The table collects PBE results from VASP for the defect formation energy, maximum shift of a host atom and outward shift of the neighbours of 18 point defects in crystals that contain germanium.

```
crystal,crystal structure,defect,defect formation energy (eV),max. shift of a host atom (Å),mean outward shift of neighbours (Å)
W3MoSi7Ge,Amm2,"Mo-on-W antisite (next to 10 Si), cell of 24 atoms",-0.475,0.00,0.0
Si2GeN4,Pm,"Ge-on-Si antisite (site 1 of 4), cell of 28 atoms",2.341,0.08,0.1
Mg2SiGeO6,R3,"Si-on-Ge antisite, cell of 40 atoms",-2.860,0.11,-0.1
GeSn3O8,Immm,"Sn vacancy (site 2 of 2), cell of 23 atoms",11.293,0.11,0.1
Si3Ge3N8,R3,"N vacancy (next to 3 Si), cell of 27 atoms",5.075,0.12,0.0
Li2CdSiGe2,R3m,"Ge-on-Si antisite, cell of 24 atoms",-0.292,0.14,0.1
Sc2GeTe4,I-4m2,"Ge-on-Sc antisite (site 2 of 2), cell of 35 atoms",3.193,0.16,0.0
Ti4Si3Ge,Fmmm,"Ti vacancy (site 1 of 2), cell of 31 atoms",1.625,0.18,0.0
GeSiC2,R3m,"Ge vacancy, cell of 27 atoms",4.012,0.19,0.2
Ge3SnSe3S,R3m,"Se vacancy (site 2 of 3), cell of 31 atoms",2.166,0.21,-0.1
Pd6Si2Ge,P3,"Si vacancy (site 1 of 2), cell of 26 atoms",2.617,0.27,0.1
Si4GeSn,Imm2,"Si vacancy (next to 2 Ge and 2 Si), cell of 29 atoms",2.871,0.27,-0.2
SiGeSn,P3m1,"Ge vacancy (next to 1 Ge and 3 Sn), cell of 23 atoms",1.473,0.30,-0.2
Co3IrSi3Ge,R3,"Si-on-Ir antisite, cell of 32 atoms",3.189,0.33,-0.1
Si2GeC,P3m1,"Si-on-C antisite, cell of 36 atoms",-0.714,0.35,0.3
SiGe5,Imm2,"Ge vacancy (next to 2 Ge and 2 Si), cell of 29 atoms",2.961,0.38,-0.3
TiGeO4,Cmmm,"Ge vacancy, cell of 23 atoms",10.123,0.50,0.2
GeSe2,I-42d,"Ge-on-Se antisite, cell of 24 atoms",2.039,0.69,-0.2
```

Knowing the maximum shift of a host atom of a crystal here says little about its outward shift of the neighbours. The largest maximum shift of a host atom belongs to the Ge-on-Se antisite in GeSe2, with 0.69 Å. At the other end, the maximum shift of a host atom of the Mo-on-W antisite in W3MoSi7Ge is smallest, with 0.00 Å. Each defect is neutral, and its energy refers to exchange of atoms with the pure elements.